**Crystals of space group C2/c: computed volume per atom and band gap on the k-point mesh**

Collected here are the volume per atom and band gap on the k-point mesh of 12 crystals of space group C2/c, as obtained from PBE+U calculations in VASP. Zero stands for any gap under 0.1 eV. The mean atomic mass follows from the chemical formula alone and is not a result of the calculations.

| crystal | volume per atom (Å³) | gap on the k-point mesh (eV) | mean atomic mass (u) |
|---|---|---|---|
| Gd2AlGe2 | 22.0 | 0.0 | 97 |
| Ba3MnO4F | 17.9 | 1.5 | 61 |
| Ba3VCuO6 | 15.8 | 0.7 | 57 |
| VBiO2F2 | 14.6 | 2.1 | 55 |
| Rb2ZnFe2O4 | 16.7 | 0.8 | 46 |
| Co2TeS2O8 | 15.4 | 3.1 | 34 |
| KFe2F5 | 15.9 | 3.0 | 31 |
| MnPdP2O7 | 14.2 | 1.4 | 30 |
| SrCoSi2O6 | 11.9 | 2.8 | 30 |
| MgFeF5 | 12.8 | 3.8 | 25 |
| Na2CoF5 | 13.7 | 2.2 | 25 |
| Li2MnCrO4 | 9.3 | 1.6 | 23 |

Of all the entries, Gd2AlGe2 reaches the largest volume per atom and Li2MnCrO4 the smallest volume per atom, at 22.0 Å³ and 9.3 Å³ respectively. A tendency can be seen for the volume per atom to be larger in crystals whose mean atomic mass is higher. An exception to the tendency is found in VBiO2F2 and KFe2F5, where the mean atomic mass is higher for VBiO2F2 (55 u versus 31 u) while the volume per atom of VBiO2F2 is smaller (14.6 Å³ versus 15.9 Å³).